The table below lists the mean nearest-neighbour distance and bulk modulus of 8 crystals of two elements, all calculated with rev-vdW-DF2 in VASP 6.6.1.

```
crystal  structure  mean nearest-neighbour distance (Å)  bulk modulus (GPa)
GaS       P6_3/mmc                               2.3485                  35
BN       rock salt                               1.7505                 383
GeS2      P4_2/nmc                               2.2576                  33
MnBr2    CdI2 type                               2.6830                  22
Sb2Te3        R-3m                               3.0605                  35
CdSe      P6_3/mmc                               2.6682                  51
HgF         I4/mmm                               2.1871                  45
TlI      rock salt                               3.4920                  17
```

The highest bulk modulus in this table is that of BN, 383 GPa, while the lowest is that of TlI, 17 GPa. As a rule, crystals with a larger mean nearest-neighbour distance have a lower bulk modulus, though there are exceptions. Not every pair follows this. The bulk modulus of CdSe (51 GPa) is higher than that of GeS2 (33 GPa), even though CdSe has a larger mean nearest-neighbour distance, 2.6682 Å against 2.2576 Å.